Calculation of mean nearest-neighbour distance and formation energy for crystals of space group Pm

Below, 17 crystals of space group Pm are listed together with their mean nearest-neighbour distance and formation energy, which were obtained from PBE calculations in VASP 6.6.1. Unlike the other columns, the mean atomic mass follows directly from the formula.

```
crystal       mean atomic mass (u)  mean nearest-neighbour distance (Å)  formation energy (eV/atom)
Si4Ge3Sn2Pb                     77                                 2.52                       0.189
Zn2PbBi                        137                                 2.83                       0.098
CuAg11Sn4                      108                                 2.94                      -0.007
TaNbTe5                        130                                 2.72                      -0.015
GaAuAsP                         93                                 2.40                      -0.058
AlInSbP                         74                                 2.54                      -0.201
NiPd3Si2Ge2                     72                                 2.43                      -0.435
Co2NiPdSi3Ge                    55                                 2.32                      -0.443
Ni3PtSi2Ge2                     72                                 2.37                      -0.444
NiPd5SiGe2                      85                                 2.46                      -0.500
Hf2Ta3V3C8                      72                                 2.15                      -0.618
Ti4CoNi3Si4                     45                                 2.39                      -0.835
HfSi4GeN8                       34                                 1.77                      -0.889
Al2GaBN4                        24                                 1.75                      -0.911
Y3Al3InSbN8                     44                                 2.00                      -0.921
CsTl3Pb4Br12                   127                                 3.08                      -1.103
Li8Ge2SO7                       19                                 1.89                      -1.847
```

A tendency is seen for the mean nearest-neighbour distance to rise with the mean atomic mass: a higher mean atomic mass mostly goes with a larger mean nearest-neighbour distance. One exception is given by GaAuAsP, whose mean atomic mass (93 u) is higher than that of AlInSbP (74 u) while its mean nearest-neighbour distance (2.40 Å) is smaller than that of AlInSbP (2.54 Å).